We calculate the formation energy and density of 16 crystals that contain selenium with PET-MAD-S 1.6, using UPET, and collect the values in the table below.

```
crystal               formation energy (eV/atom)  density (g/cm³)
Ge2TeSe (R-3m)                             -0.06              6.0
ZnHg2TeSe2 (Immm)                          -0.18              8.8
Hg2PbTe2Se (Cm)                            -0.30              7.7
CdPb4Se5 (I-4m2)                           -0.49              6.0
Sn2Pb3Se5 (C2/m)                           -0.58              7.2
Pb4Te2SeS (Pmm2)                           -0.58              7.8
Cd3Se2S (P-3m1)                            -0.68              6.6
Cd6TeSe3S2 (Pm)                            -0.74              5.3
ZnCdSe2 (P6_3mc)                           -0.79              5.4
MgZnCdHgSe4 (Aem2)                         -0.83              5.6
AlCuSeS (I2_12_12_1)                       -0.87              4.2
Mg5Cd3Se3S5 (Cm)                           -1.30              3.6
Ti2SeS (Imm2)                              -1.47              5.4
CsLuTeSe (Pmm2)                            -1.47              4.7
Ba2Se3S (P1)                               -1.65              4.6
Sr4ScNbSe8 (C2/m)                          -1.79              4.6
```

The table shows a general tendency for the density to increase along with the formation energy, although not in every case. Compared with Pb4Te2SeS, Ge2TeSe has a higher formation energy, -0.06 eV/atom against -0.58 eV/atom, but a density that is lower, 6.0 g/cm³ against 7.8 g/cm³.